# Density of states near the Fermi level, mean nearest-neighbour distance and Fermi velocity for a set of elemental crystals

This file holds density of states near the Fermi level, mean nearest-neighbour distance and Fermi velocity for 8 elemental crystals. The values come from PBEsol calculations run in the unnamed code.

| crystal | structure | DOS within 0.2 eV of the Fermi level (states/eV per atom) | mean nearest-neighbour distance (Å) | mean Fermi velocity (×10⁵ m/s) |
|---|---|---|---|---|
| Ca | hcp | 1.24 | 3.849 | 3.286 |
| La | P6_3/mmc | 1.53 | 3.616 | 2.993 |
| Th | bcc | 1.54 | 3.413 | 5.225 |
| Lu | bcc | 2.22 | 3.309 | 2.939 |
| Pd | R-3m | 2.24 | 2.729 | 2.364 |
| Ir | hcp | 1.14 | 2.705 | 5.436 |
| Os | hcp | 0.57 | 2.669 | 7.990 |
| Ni | bcc | 1.68 | 2.387 | 2.637 |

As a rule of thumb, a higher Fermi velocity comes with a lower density of states near the Fermi level in this table. Some crystals do not follow it. The trend does not hold for Th and Ca. Fermi velocity: 5.225 ×10⁵ m/s for Th, 3.286 ×10⁵ m/s for Ca. Density of states near the Fermi level: 1.54 states/eV per atom for Th, 1.24 states/eV per atom for Ca. So Th has the higher Fermi velocity, but its density of states near the Fermi level is higher. The highest density of states near the Fermi level belongs to Pd (2.24 states/eV per atom). The lowest density of states near the Fermi level belongs to Os (0.57 states/eV per atom).